**Computed ionisation energy and minimum direct gap of selected films that contain oxygen**

The table lists the ionisation energy and minimum direct gap of 11 films that contain oxygen, as calculated at the PBE level with CP2K. The calculations were based on structures relaxed in advance with PBEsol.

```
crystal,crystal structure,film,ionisation energy (eV),minimum direct gap (eV)
SiO2(0001),P3_221,7.3 Å,8.581,3.9
SiGeO4(001),C2,12.7 Å,8.143,2.9
TiO2(100),rutile,4.6 Å,7.987,3.2
In2Si2O7(110),C2/m,10.4 Å,7.274,2.5
YNbO4(100),P2_1,5.1 Å,6.911,2.9
V2O5(010),Pmmn,5.8 Å,6.625,1.9
Ag2CO3(001),P2_1/m,9.8 Å,6.185,1.3
NaGeNO(100),Pca2_1,14.0 Å,5.543,2.4
BaSnPbO4(001),–,"13 Å, Pb at the surface",5.053,2.8
YIn2Cu3O6(010),C2/m,15.2 Å,4.532,0.8
AlInCu2O4(11-20),R-3m,6.1 Å,4.522,0.3
```

Where the ionisation energy is higher, the minimum direct gap is mostly larger too. V2O5(010) goes against this: its ionisation energy is higher than that of BaSnPbO4(001) (6.625 eV against 5.053 eV), yet its minimum direct gap is smaller (1.9 eV against 2.8 eV). Averaged over the 3 crystals that contain silicon, the ionisation energy is 7.999 eV. For the remaining crystals, the average is 5.920 eV.